# Calculated minimum direct gap and effective electron mass, crystals that contain oxygen

The following table holds minimum direct gap and effective electron mass of 10 crystals that contain oxygen, as computed with LAK in VASP. We take structures that were relaxed beforehand with HSE06, not with the method of these calculations.

| crystal | structure | minimum direct gap (eV) | electron mass (mₑ) |
|---|---|---|---|
| Cd4SiSnO8 | P2/m | 1.57 | 0.21 |
| Cd4SiGeO8 | P2/m | 1.67 | 0.22 |
| HfCd4SiO8 | P2/m | 2.07 | 0.26 |
| WO3 | P6/mmm | 2.02 | 0.31 |
| MgAlNO | Pmc2_1 | 4.24 | 0.33 |
| Si2N2O | Cmc2_1 | 5.59 | 0.48 |
| AlHgNO | Pmma | 2.37 | 0.58 |
| Nb2O5 | C2/m | 3.48 | 0.69 |
| Ta2O5 | C2/m | 4.10 | 0.77 |
| LiTaO3 | R3c | 4.57 | 1.05 |

LiTaO3 has the largest effective electron mass in the table, at 1.05 mₑ, and Cd4SiSnO8 the smallest, at 0.21 mₑ. The table shows the effective electron mass mostly following the minimum direct gap: larger minimum direct gap, larger effective electron mass. Not every pair follows the pattern. For Si2N2O and Ta2O5, the minimum direct gaps are 5.59 eV and 4.10 eV, so Si2N2O has the larger minimum direct gap, yet the effective electron masses are 0.48 mₑ and 0.77 mₑ, and the effective electron mass of Si2N2O is the smaller one.